## Crystals that contain strontium: density and band gap

Below are 13 crystals that contain strontium with their density and band gap, calculated with PBEsol using VASP 6.6.1. Unlike the other columns, the mean atomic mass needs no calculation. The formula gives it.

\begin{tabular}{lrrr}
\hline
crystal & density (g/cm³) & mean atomic mass (u) & band gap (eV) \\
\hline
SrSn (Cmcm) & 5.1 & 103 & 0.000 \\
SrZrZn6Ge3 (P-6) & 6.8 & 72 & 0.000 \\
SrPb2TeO6 (Fm-3m) & 7.9 & 73 & 2.166 \\
SrGe2PbO6 (P4/mmm) & 7.9 & 54 & 0.000 \\
Sr2ZrGeO6 (Amm2) & 5.7 & 44 & 2.330 \\
Sr3Zr2O7 (I4/mmm) & 5.2 & 46 & 3.166 \\
Sr2YNbO6 (P4/mmm) & 5.2 & 45 & 0.237 \\
SrNi2Ge2 (I4/mmm) & 6.7 & 70 & 0.000 \\
SrTi2PbO6 (Fm-3m) & 6.8 & 49 & 1.909 \\
BaNa3Sr2P3 (Amm2) & 3.4 & 53 & 1.153 \\
SrHfAl2O6 (I-42m) & 6.9 & 42 & 3.213 \\
Sr3Ca3Hg4 (Amm2) & 6.1 & 119 & 0.000 \\
Sr2ZrTiSe6 (P4/mmm) & 5.0 & 79 & 0.000 \\
\hline
\end{tabular}

Crystals with a larger band gap tend to have a lower mean atomic mass. Compare SrPb2TeO6 and SrGe2PbO6. The band gap is 2.166 eV for SrPb2TeO6 and 0.000 eV for SrGe2PbO6, so SrPb2TeO6 has the larger band gap. Still, its mean atomic mass of 73 u is higher than the 54 u of SrGe2PbO6.